For 8 crystals of space group Fm-3m that contain tantalum, the formation energy and band gap were calculated with PBE. The calculations were done in ABINIT. The table shows the results. Unlike the other values, the mean atomic mass is not a result of the calculations. It is taken from the formula.

| crystal | formation energy (eV/atom) | band gap (eV) | mean atomic mass (u) |
|---|---|---|---|
| Ta3V | 0.050 | 0.000 | 148.4 |
| TiTa3 | 0.055 | 0.000 | 147.7 |
| TaV3 | 0.045 | 0.000 | 83.4 |
| Ti3Ta | 0.098 | 0.000 | 81.1 |
| Ba2TaBiO6 | -2.501 | 2.712 | 76.1 |
| Sr2TaAlO6 | -3.060 | 3.696 | 47.9 |
| K2TaSbO6 | -2.060 | 2.278 | 47.7 |
| Mg2TaAlO6 | -2.454 | 1.641 | 35.3 |

The formation energy and the band gap seem to move in opposite directions. There may be exceptions to this. The trend does not hold for K2TaSbO6 and Mg2TaAlO6. K2TaSbO6 has a formation energy of -2.060 eV/atom, while Mg2TaAlO6 has -2.454 eV/atom. However, K2TaSbO6 has a band gap of 2.278 eV, which is larger than the 1.641 eV of Mg2TaAlO6. The mean band gap differs between two groups. It is 2.582 eV for the 4 crystals that contain oxygen. It is 0.000 eV for the others.